# Worked example: density and lattice parameter a of crystals of space group I-42d that contain tellurium

We look at 11 crystals of space group I-42d that contain tellurium. The table gives their density and lattice parameter a. The values were calculated in MACE with MACE-MPA-0.

```
crystal  density (g/cm³)  a (Å)
AlAgTe2             5.11  6.464
Lu2SnTe             6.18  6.646
Mg2TeSe             3.49  6.259
GaAgTe2             5.65  6.455
InCuTe2             5.75  6.305
NaGaTe2             4.19  7.227
GaCuTe2             5.69  6.104
Lu2GeTe             6.43  6.588
AgInTe2             5.65  6.603
LiAlTe2             3.94  6.409
MnCdTe2             5.03  6.530
```

The density and the lattice parameter a show no clear relation in this table. Lu2GeTe has the highest density in the table, 6.43 g/cm³. The lowest density belongs to Mg2TeSe, with 3.49 g/cm³.